In this exercise we look at 10 point defects in crystals that contain germanium. Their change in volume per atom and distance to the site's neighbours were calculated with SevenNet-l3i5, using SevenNet, and are listed in the table.

| crystal | crystal structure | defect | change in volume (%) | mean distance to neighbours (Å) |
|---|---|---|---|---|
| Ge4Te3Se | Pm | Sb-doped, cell of 32 atoms | 1.11 | 2.7578 |
| Si3Ge7 | R3m | Ga-doped, cell of 30 atoms | 0.68 | 2.4770 |
| GeSn | Imm2 | 10% As | 0.92 | 2.7330 |
| Ge2SnC3 | Cc | P-doped, cell of 36 atoms | 3.25 | 2.3831 |
| Si2GeSn3N8 | Pm | 12.5% C | 1.88 | 2.0263 |
| NiPdGe | P4/nmm | 25% Co | -0.01 | 2.4677 |
| NiIrGe | P4/nmm | 12.5% Co | -0.08 | 2.5922 |
| Y4Ge3 | I-43d | 16.7% As | -0.51 | 3.0863 |
| CdCuGe | Ima2 | As-doped, cell of 24 atoms | 0.23 | 2.6392 |
| Si5Ge6Sn | Pmm2 | B-doped, cell of 24 atoms | -3.62 | 2.1107 |

Sorting by distance to the site's neighbours does not bring the change in volume per atom into any recognisable order for this set. Averaged over the 3 crystals that contain silicon, the distance to the site's neighbours is 2.2047 Å, compared with 2.6656 Å for the rest.